## Table of mean nearest-neighbour distance and formation energy for crystals of four elements

Calculations with PBEsol in GPAW gave the mean nearest-neighbour distance and formation energy listed here for 12 crystals of four elements.

| crystal | mean nearest-neighbour distance (Å) | formation energy (eV/atom) |
|---|---|---|
| LaAl2BiO6 (P4_2/mcm) | 2.0199 | -2.7479 |
| HfTa6NbC4 (Cm) | 2.1820 | -0.6410 |
| Cu6MoSnS8 (Pm) | 2.2657 | -0.3823 |
| InBSbAs (R3m) | 2.2679 | 0.2196 |
| TiNi2PtSi8 (Cmmm) | 2.3720 | -0.3493 |
| Ni3PtSiPb (P3m1) | 2.4208 | -0.1735 |
| Ga2CuAgSe4 (I-4) | 2.4353 | -0.4298 |
| Ta2NbWP4 (P3m1) | 2.4942 | -0.9181 |
| Ba2NiI2Cl4 (I4/mmm) | 2.5762 | -1.6918 |
| NaMgGa2Ge2 (P3m1) | 2.7332 | -0.1118 |
| Zr10AlGaSn6 (P-31m) | 2.8432 | -0.7170 |
| Ce2AsICl2 (P4mm) | 2.9677 | -1.5987 |

No clear connection between the mean nearest-neighbour distance and the formation energy appears in these data. At 0.2196 eV/atom, the formation energy of InBSbAs is the highest in the table. The lowest is that of LaAl2BiO6, at -2.7479 eV/atom.